# Formation energy, density and effective electron mass of crystals of three elements

We calculated the formation energy, density and effective electron mass of 10 crystals of three elements with r2SCAN, using VASP, and collected the results in the table.

```
crystal,formation energy (eV/atom),density (g/cm³),electron mass (mₑ)
Ca3WO6 (R-3),-3.0869,4.75,1.7
CaCO3 (Pnma),-2.4468,2.66,1.3
MgSnS3 (Cm),-0.8300,3.59,1.0
CaSiF6 (Fm-3m),-3.7652,2.47,0.6
Ca3SeS2 (P-3m1),-2.4064,3.01,0.4
Rb4GeO4 (P-1),-1.7930,4.17,0.4
Ca2MgTe3 (P-3m1),-1.5934,4.43,0.4
AlGaO3 (Pnma),-2.5393,5.18,0.3
Ga4InN5 (I-4m2),-0.5303,6.30,0.1
Zn2CdTe3 (C222_1),-0.5585,5.65,0.1
```

Among these crystals, CaSiF6 has the lowest density (2.47 g/cm³) and Ga4InN5 the highest (6.30 g/cm³). Where the effective electron mass is larger, the density is usually lower. An exception is Ca3WO6: its effective electron mass is larger than that of Ca3SeS2 (1.7 mₑ against 0.4 mₑ), yet its density is higher (4.75 g/cm³ against 3.01 g/cm³). Take the 5 crystals that contain calcium. Their mean density is 3.46 g/cm³, against 4.98 g/cm³ for the others.